## Young's modulus and density of states near the Fermi level in elemental crystals, calculated values

Each row gives one of 10 elemental crystals, with the Young's modulus and density of states near the Fermi level calculated with SCAN in VASP 6.6.1.

<table>
<tr><th>crystal</th><th>Young's modulus (GPa)</th><th>DOS within 0.2 eV of the Fermi level (states/eV per atom)</th></tr>
<tr><td>Ta (bcc)</td><td>167</td><td>1.28</td></tr>
<tr><td>Ni (fcc)</td><td>317</td><td>1.19</td></tr>
<tr><td>Fe (bcc)</td><td>69</td><td>0.88</td></tr>
<tr><td>Mo (bcc)</td><td>336</td><td>0.55</td></tr>
<tr><td>Ge (Pm-3m)</td><td>77</td><td>0.45</td></tr>
<tr><td>W (bcc)</td><td>410</td><td>0.41</td></tr>
<tr><td>Al (fcc)</td><td>60</td><td>0.37</td></tr>
<tr><td>Au (fcc)</td><td>41</td><td>0.27</td></tr>
<tr><td>Ag (bcc)</td><td>63</td><td>0.27</td></tr>
<tr><td>Sn (diamond)</td><td>58</td><td>0.07</td></tr>
</table>

The highest Young's modulus is found for W and the lowest for Au, with 410 GPa and 41 GPa. In most cases, a crystal with a higher density of states near the Fermi level also has a higher Young's modulus. Ta has a higher density of states near the Fermi level than W (1.28 states/eV per atom against 0.41 states/eV per atom). Its Young's modulus, at 167 GPa, is nevertheless lower than the 410 GPa of W.